We calculated the formation energy, volume per atom and net spin moment per atom for 9 crystals that contain carbon with PBE+U in VASP. The results are given in the table.

| crystal | formation energy (eV/atom) | volume per atom (Å³) | net moment per atom (μB) |
|---|---|---|---|
| Eu3Pt7C2 (R-3m) | −0.349 | 17.4 | 1.760 |
| GdFe4C4 (P4_2/n) | 0.048 | 9.8 | 0.514 |
| EuPt2C2 (Fddd) | 0.333 | 15.1 | 1.390 |
| EuWC2 (Pnma) | 0.108 | 14.7 | 1.736 |
| GdFeCo3C (P6/mmm) | −0.157 | 12.3 | 0.520 |
| CoCO3 (R-3c) | −1.678 | 9.6 | 0.000 |
| Gd2OsC4 (Ibam) | −0.146 | 14.4 | 2.008 |
| Eu6Si5C2 (Pmmn) | −0.240 | 24.6 | 3.296 |
| Gd5Mn2C6 (R-3m) | 0.407 | 15.4 | 2.737 |

As a rule, though not without exceptions, the crystals with the larger net spin moment per atom were also those with the larger volume per atom. For Gd2OsC4 compared with EuPt2C2, the tendency was reversed. The net spin moment per atom was 2.008 μB against 1.390 μB, while the volume per atom was 14.4 Å³ against 15.1 Å³, so Gd2OsC4 had the larger net spin moment per atom and still the smaller volume per atom. The largest volume per atom in the table belonged to Eu6Si5C2, at 24.6 Å³, while CoCO3 had the smallest volume per atom, at 9.6 Å³.